For 10 crystals of three elements, the table gives the band gaps. These are calculated values, obtained with HSE06@PBE in GPAW. The atomic positions and cell shapes come from an earlier relaxation with r2SCAN. The mean atomic mass column is read off the formula of each crystal and was not calculated.

| crystal | band gap (eV) | mean atomic mass (u) |
|---|---|---|
| CsReO4 (I4_1/amd) | 5.9 | 64 |
| SrZrO3 (P4mm) | 5.2 | 45 |
| Sr2SeS (P4/mmm) | 3.3 | 72 |
| WGeO4 (P2/c) | 3.2 | 53 |
| SiGe5N8 (F-43m) | 3.2 | 36 |
| Al5InAs6 (Pm) | 2.0 | 58 |
| Rb2TeI6 (Fm-3m) | 1.9 | 118 |
| NaBiO3 (R-3c) | 1.3 | 56 |
| CaBi2O6 (Pmn2_1) | 1.3 | 62 |
| GaIn3H12 (R-3m) | 1.2 | 27 |

We find no clear connection between the mean atomic mass and the band gap of these crystals. The band gap ranges from 1.2 eV for GaIn3H12 up to 5.9 eV for CsReO4.